## Density and formation energy of crystals that contain molybdenum

Calculations with PBEsol in VASP gave the density and formation energy of the 11 crystals that contain molybdenum listed here. The mean atomic mass listed for each crystal followed from its formula and was not computed.

```
crystal            density (g/cm³)  formation energy (eV/atom)  mean atomic mass (u)
Co4WMo (P-6m2)              12.347                      −0.040                 85.92
Al2RuMo5 (P-4m2)             8.960                      −0.223                 79.35
MoSnS4 (Cmmm)                4.564                      −0.318                 57.15
Ta3Mo2C5 (Immm)             12.380                      −0.367                 79.48
Ti2Mo2SiGe (P4mm)            6.970                      −0.500                 64.72
TiMoS5 (Pmn2_1)              3.147                      −0.513                 43.45
CrW2Mo5N8 (Pm)              10.852                      −0.581                 63.22
HfMoS3 (P2_1/m)              7.089                      −1.241                 74.12
WMo3O8 (P2/m)                7.631                      −2.011                 49.97
WMoO4 (Pc)                   8.659                      −2.061                 57.30
CsAlMo2O8 (P-3m1)            3.705                      −2.356                 39.98
```

Of the crystals listed, Co4WMo had the highest formation energy, −0.040 eV/atom, and CsAlMo2O8 had the lowest formation energy, −2.356 eV/atom. The crystals with the higher formation energy generally also had the higher mean atomic mass. Not every crystal followed this tendency. MoSnS4, with a formation energy of −0.318 eV/atom, had a higher formation energy than HfMoS3 (−1.241 eV/atom), yet its mean atomic mass of 57.15 u was lower than the 74.12 u of HfMoS3. A mean formation energy of −2.143 eV/atom was found for the 3 crystals that contain oxygen, compared with −0.473 eV/atom for the remainder.